**Crystals of the Cu3Au type compared by Debye temperature and elastic constant C12**

Using CHGNet 0.3.0 in the chgnet package, we obtained the Debye temperature and elastic constant C12 of 9 crystals of the Cu3Au type. The table shows them.

```
crystal  elastic Debye temperature (K)  C12 (GPa)
NbIr3                           207.77        242
Pt3Sn                           116.46        223
NbRh3                           288.71        217
NbCo3                           376.73        189
ZnAg3                           165.98         84
MgAg3                           167.74         52
YIn3                             97.80         45
Mg3Al                           274.60         38
Mg3Cd                           173.46         32
```

For elastic constant C12, NbIr3 stands at the top with 242 GPa. Mg3Cd stands at the bottom with 32 GPa. We find no clear link between elastic constant C12 and Debye temperature in these crystals. The 3 crystals that contain niobium have a mean elastic constant C12 of 216 GPa. The others have a mean of 79 GPa.